## Calculated lattice parameter a and band gap for crystals of space group P3m1 that contain germanium

Calculated with PBEsol in ABINIT, the lattice parameter a and band gap of 10 crystals of space group P3m1 that contain germanium are collected in the table below.

| crystal | a (Å) | band gap (eV) |
|---|---|---|
| ZnGeN2 | 3.17 | 0.00 |
| Ge2Sn3C | 4.06 | 0.00 |
| SiGe2Sn3 | 4.30 | 0.00 |
| V2GeSn | 4.02 | 0.00 |
| Si3Ge2C | 3.63 | 0.00 |
| Si3Ge | 3.86 | 0.29 |
| SiGe2 | 3.95 | 0.34 |
| SrGaGeH | 4.20 | 0.40 |
| Si11Ge | 3.85 | 0.43 |
| SiGe2C3 | 3.18 | 1.36 |

The lattice parameter a and the band gap vary here without an evident connection. ZnGeN2 and SiGe2C3 match closely in lattice parameter a (3.17 Å, 3.18 Å) yet not in band gap (0.00 eV, 1.36 eV).